## Density of states near the Fermi level and work function in films that contain silicon, computed values

Here you find calculated density of states near the Fermi level and work function for 12 films that contain silicon. The method is LDA, and the program is VASP. The crystal structures were relaxed beforehand with another method, PBE.

| crystal | crystal structure | film | DOS within 0.2 eV of the Fermi level (states/eV per atom) | work function (eV) |
|---|---|---|---|---|
| SiGe2Pb(11-20) | R3m | 6.3 Å | 0.286 | 4.5 |
| BaSi2(11-20) | CdI2 type | 8.2 Å | 0.401 | 3.3 |
| ZrSi(010) | Pnma | 5.7 Å | 0.439 | 4.0 |
| Ni2SiGe(010) | Pmn2_1 | 16.2 Å | 0.445 | 4.9 |
| CoNiSi2(110) | Pmm2 | 8.7 Å | 0.570 | 5.1 |
| CoCuSiGe(010) | Pmn2_1 | 11.3 Å | 0.607 | 5.0 |
| TiSiN2(11-20) | R-3m | 5.6 Å | 0.641 | 4.4 |
| TiSi2(100) | Fddd | 6.0 Å | 0.736 | 4.2 |
| ZrTiSi2(010) | Pmc2_1 | 10.4 Å | 0.761 | 4.0 |
| TiSi(010) | Cmmm | 6.3 Å | 0.782 | 3.8 |
| CaMnSi(100) | P4/nmm | 9.8 Å | 0.832 | 3.6 |
| CoSi2(11-20) | CdI2 type | 4.2 Å | 1.019 | 4.9 |

In this table, density of states near the Fermi level and work function show no clear relation. Take the 3 crystals that contain germanium. On average, their density of states near the Fermi level is 0.446 states/eV per atom. The other crystals average 0.687 states/eV per atom.